Formation energy and band gap for a set of crystals of space group Cm that contain phosphorus

For 8 crystals of space group Cm that contain phosphorus, the formation energy and band gap were calculated with VASP 6.6.1 at the PBEsol level and are given in the table. These results do not indicate whether every listed crystal can be made. Some of the crystals exist only on paper.

```
crystal       formation energy (eV/atom)  band gap (eV)
Al3Ga3AsP5                         -0.46           1.32
Ag10P2S8ICl3                       -0.28           1.23
SnPBr                              -0.20           0.32
Ga6Sb3As2P                         -0.18           0.00
AlIn6As6P                          -0.23           0.00
Bi2Sb2P3I3                          0.07           0.00
In6Sb2As3P                         -0.01           0.00
GaInB6P4N4                         -0.15           0.00
```

The highest formation energy in the table is that of Bi2Sb2P3I3, 0.07 eV/atom, and the lowest is that of Al3Ga3AsP5, -0.46 eV/atom. For most crystals in the table, a higher formation energy corresponds to a smaller band gap. This does not hold for SnPBr and AlIn6As6P: SnPBr has the higher formation energy of the two, -0.20 eV/atom compared with -0.23 eV/atom, while its band gap of 0.32 eV is larger than the 0.00 eV of AlIn6As6P. The mean formation energy is -0.04 eV/atom for the 3 crystals that contain antimony and -0.26 eV/atom for all other crystals in the table.